Band gaps across crystals that contain arsenic

Using GPAW 26.7.0 with r2SCAN+D3(BJ), we obtained the band gaps of 13 crystals that contain arsenic, listed in the table below. The crystal structures had been relaxed with LDA before these calculations. The mean atomic mass is not a result of the calculations. It follows directly from the formula.

```
crystal   structure  mean atomic mass (u)  band gap (eV)
Al3AsP2        Imm2                 36.30           1.79
In3AsP2        Imm2                 80.22           0.87
Ga3AlAs4         Cm                 66.98           1.29
Ga3As2P        P3m1                 65.00           1.54
CdHgAsI         R3m                128.71           0.00
GaInAsP         R3m                 72.61           0.46
Ga3As2P        Imm2                 65.00           1.67
In2AsP        P-4m2                 83.88           0.72
AlGa2As3       P3m1                 65.20           1.49
Al3As2P        Imm2                 43.63           1.77
Al4GaAs5       Imm2                 55.23           1.77
In3As2P        Imm2                 87.55           0.56
Ga3As2N        P3m1                 62.17           0.00
```

As the mean atomic mass grows, the band gap tends to fall, though not in every case. Compare In3AsP2 and Ga3As2N: the mean atomic mass is 80.22 u for In3AsP2 and 62.17 u for Ga3As2N, while the band gap is 0.87 eV and 0.00 eV. Against the tendency, the band gap of In3AsP2 is larger. Each step in Al3As2P 1.77 eV, Ga3As2P (Imm2) 1.67 eV, In3As2P 0.56 eV takes one element one period further down its group, and each step lowers the band gap. The 5 crystals that contain aluminium have a mean band gap of 1.62 eV, the others one of 0.73 eV.